The table lists maximum shift of a host atom, outward shift of the neighbours and defect formation energy for 14 point defects in crystals that contain molybdenum. All values were calculated with MACE-MPA-0+D3(BJ) in MACE.

```
crystal     crystal structure                                             defect  max. shift of a host atom (Å)  mean outward shift of neighbours (Å)  defect formation energy (eV)
MoS2                 P6_3/mmc                       Mo vacancy, cell of 23 atoms                          0.115                                 -0.12                         5.687
WMoSe3S                  P3m1                  S-on-W antisite, cell of 24 atoms                          0.199                                  0.09                         4.566
WMo3Se4S4                P3m1         Mo vacancy (site 1 of 3), cell of 35 atoms                          0.137                                 -0.13                         4.478
MoSeS                   P-3m1  S-on-Mo antisite (next to 6 Se), cell of 36 atoms                          0.292                                  0.01                         4.098
MoSe2                P6_3/mmc                       Mo vacancy, cell of 23 atoms                          0.133                                 -0.13                         3.911
WMoSe4                  P-6m2                 Se-on-W antisite, cell of 24 atoms                          0.200                                  0.11                         3.609
Mo4TeSe4S3               P3m1          S vacancy (site 1 of 3), cell of 47 atoms                          0.042                                  0.01                         3.349
W3MoSe8                 P-6m2         Se vacancy (site 1 of 4), cell of 35 atoms                          0.055                                  0.05                         3.069
WMoTeSe3                 P3m1         Se vacancy (site 3 of 3), cell of 23 atoms                          0.125                                  0.06                         3.026
WMo3Se8                  Pmm2         Se vacancy (site 3 of 4), cell of 23 atoms                          0.038                                  0.00                         2.939
WMoSe2S2                 P3m1         Se vacancy (site 3 of 4), cell of 35 atoms                          0.127                                 -0.02                         2.616
WMo3S8                   Pmm2   W-on-Mo antisite (site 3 of 3), cell of 24 atoms                          0.015                                  0.00                         0.110
Mo2Se3S                  P3m1   S-on-Se antisite (site 1 of 3), cell of 24 atoms                          0.025                                 -0.02                        -0.436
WMoTeS3                  Imm2                 S-on-Te antisite, cell of 24 atoms                          0.125                                 -0.08                        -1.512
```

No clear link between outward shift of the neighbours and maximum shift of a host atom appears here. Averaged over the 11 crystals that contain selenium, the outward shift of the neighbours is 0.00 Å. Over all other crystals it is -0.07 Å.

The energies are for neutral defects, with atoms exchanged with the pure elements.